## The maximum zone-centre phonon frequencies without LO shift of crystals that contain indium

Calculations with MACE-MPA-0, carried out in MACE 0.3.16, give the maximum zone-centre phonon frequencies without LO shift of the 16 crystals that contain indium listed below. No calculation is needed for the mean atomic mass, which is given by the formula.

| crystal | structure | max. phonon at Γ, no LO shift (cm⁻¹) | mean atomic mass (u) |
|---|---|---|---|
| InPd2Sb | Pmma | 179.65 | 112.36 |
| AlIn5Pd3 | P3m1 | 188.76 | 102.26 |
| Zr2InMo2Te8 | Imm2 | 201.69 | 116.15 |
| GaInAg2Se4 | Ama2 | 224.80 | 89.52 |
| InCo4AuSe8 | F-43m | 263.38 | 84.23 |
| GaInSbP | P222_1 | 300.91 | 84.32 |
| Zr2InSi | P6_3/mmc | 359.94 | 81.34 |
| AlIn2SbP2 | Imm2 | 362.72 | 73.39 |
| NaInO | P-42m | 435.22 | 51.27 |
| Al2Ga3InP3N3 | P31m | 464.96 | 42.74 |
| Sc2TiInO6 | R3 | 539.93 | 34.86 |
| GaInBi2O6 | P-6m2 | 593.67 | 69.85 |
| PrInPdO4 | I4mm | 597.59 | 60.88 |
| LaLuIn2O6 | R32 | 611.07 | 63.95 |
| AlIn4N5 | R3m | 718.66 | 55.63 |
| Sc2InBN4 | I-4m2 | 846.48 | 33.95 |

Where the maximum zone-centre phonon frequency without LO shift is higher, the mean atomic mass is mostly lower. Compared with Al2Ga3InP3N3, LaLuIn2O6 has the higher maximum zone-centre phonon frequency without LO shift (611.07 cm⁻¹ against 464.96 cm⁻¹). Even so, its mean atomic mass is higher: 63.95 u against 42.74 u.